For 15 crystals that contain arsenic, the mean nearest-neighbour distance and density were calculated with PBEsol using the unnamed code, and the results are collected in the table below. Note the mean atomic mass column: it comes straight from the formula rather than from the calculations.

| crystal | structure | mean nearest-neighbour distance (Å) | density (g/cm³) | mean atomic mass (u) |
|---|---|---|---|---|
| Ba2Ag2BiAs | P-6m2 | 2.992 | 7.3 | 129.05 |
| Ba4CdSnAs4 | Cm | 2.905 | 5.6 | 108.01 |
| In2CuAsTe2 | I-4m2 | 2.598 | 5.9 | 103.88 |
| TaGaCd2As4 | Pmm2 | 2.483 | 6.3 | 96.90 |
| Cs2Ca2SbAs | P4mm | 3.267 | 3.9 | 90.44 |
| Ag4As4Se7S | R3m | 2.682 | 6.8 | 82.25 |
| ScAlIn4As6 | P3m1 | 2.585 | 5.0 | 81.73 |
| Al3Ga5InSb3As6 | P31m | 2.494 | 5.0 | 75.51 |
| TaVSi2As2 | P4mm | 2.546 | 8.1 | 72.98 |
| ZnAs2 | I4_122 | 2.471 | 5.7 | 71.74 |
| MnGaFeAs | P2_1 | 2.351 | 8.4 | 63.86 |
| AlGa2As2N | Pm | 2.159 | 5.1 | 55.05 |
| Na4Mn4As3P | Pmm2 | 2.518 | 4.6 | 47.29 |
| AlGaAsN | Pmm2 | 2.091 | 4.8 | 46.41 |
| Al4AsPS3 | P-6m2 | 2.412 | 3.0 | 34.44 |

Crystals with a higher mean atomic mass tend to have a larger mean nearest-neighbour distance as well, although the trend is not perfect. TaGaCd2As4 and ScAlIn4As6 go against this tendency. The mean atomic mass is higher for TaGaCd2As4 (96.90 u) than for ScAlIn4As6 (81.73 u), whereas the mean nearest-neighbour distance of TaGaCd2As4, 2.483 Å, is smaller than that of ScAlIn4As6, 2.585 Å. The largest mean nearest-neighbour distance here is that of Cs2Ca2SbAs, 3.267 Å, and the smallest is found for AlGaAsN, 2.091 Å.